Calculated band gap, mean nearest-neighbour distance and density for crystals with the rock-salt structure

We look at 8 crystals with the rock-salt structure in this table. The band gap, mean nearest-neighbour distance and density were calculated with vdW-DF-cx, using SIESTA. The column for mean atomic mass needs no calculation. The formula gives it directly.

```
crystal,band gap (eV),mean nearest-neighbour distance (Å),density (g/cm³),mean atomic mass (u)
CaS,2.3,2.8332,2.6,36.07
LaAs,0.0,3.0729,6.1,106.92
BaS,2.2,3.1863,4.3,84.70
NbC,0.0,2.2332,7.8,52.46
AgCl,1.0,2.7560,5.7,71.66
MgS,2.8,2.6219,2.6,28.18
LaSb,0.0,3.2395,6.4,130.34
SrS,2.4,3.0056,3.7,59.84
```

Compare the band gap with the density. On the whole, a larger band gap comes with a lower density. The tendency does not always hold. For SrS the band gap is 2.4 eV, for CaS it is 2.3 eV. The density of SrS is 3.7 g/cm³, which is higher than the 2.6 g/cm³ of CaS. In the series MgS 2.8 eV, CaS 2.3 eV, SrS 2.4 eV, BaS 2.2 eV, one element moves down its group. The band gap goes up at some steps and down at others. The 4 crystals that contain sulfur have a mean band gap of 2.4 eV. For the others the mean is 0.2 eV.